## Point defects in crystals that contain calcium compared by maximum shift of a host atom, outward shift of the neighbours and defect formation energy

Each row is one of 10 point defects in crystals that contain calcium. The columns give maximum shift of a host atom, outward shift of the neighbours and defect formation energy. Every value was calculated with SevenNet-0, using SevenNet.

```
crystal	crystal structure	defect	max. shift of a host atom (Å)	mean outward shift of neighbours (Å)	defect formation energy (eV)
CaAgP	P-62m	P vacancy (next to 6 Ag and 3 Ca), cell of 26 atoms	0.1	0.01	1.23
CaMg2Bi2	P-3m1	Bi vacancy, cell of 29 atoms	0.4	-0.11	1.98
Ca2BrN	R-3m	N vacancy, +2.25% biaxial strain in the (0001) plane, cell of 27 atoms	0.2	0.23	2.92
CaZrNb2O8	C2	O vacancy (site 3 of 4), cell of 23 atoms	0.3	0.26	5.24
BaCaTi2O6	Amm2	Ti vacancy, cell of 29 atoms	1.5	-0.13	11.60
CaNi2Si2	I4/mmm	Ca vacancy, cell of 24 atoms	0.0	0.00	2.91
CaSi2	P4_332	Si vacancy, cell of 23 atoms	0.5	-0.18	0.26
CaHfO2F2	R3m	Ca vacancy, cell of 23 atoms	0.2	0.12	9.55
K2CaC2O6	R-3m	C vacancy, cell of 32 atoms	0.6	-0.07	7.71
CaLi4MgSi2	R3m	Li vacancy (next to 4 Li, 3 Mg and 3 Si), cell of 31 atoms	0.9	-0.25	0.64
```

No crystal here exceeds the Ti vacancy in BaCaTi2O6 in maximum shift of a host atom, at 1.5 Å. None falls below the Ca vacancy in CaNi2Si2, at 0.0 Å. The trend is negative. A larger maximum shift of a host atom usually comes with a smaller outward shift of the neighbours. The trend fails for the O vacancy in CaZrNb2O8 and the Ca vacancy in CaNi2Si2. By maximum shift of a host atom, the O vacancy in CaZrNb2O8 is ahead: 0.3 Å against 0.0 Å. By outward shift of the neighbours, the result is larger for the O vacancy in CaZrNb2O8: 0.26 Å against 0.00 Å.

The defects are neutral. Their energies refer to atoms exchanged with the pure elements.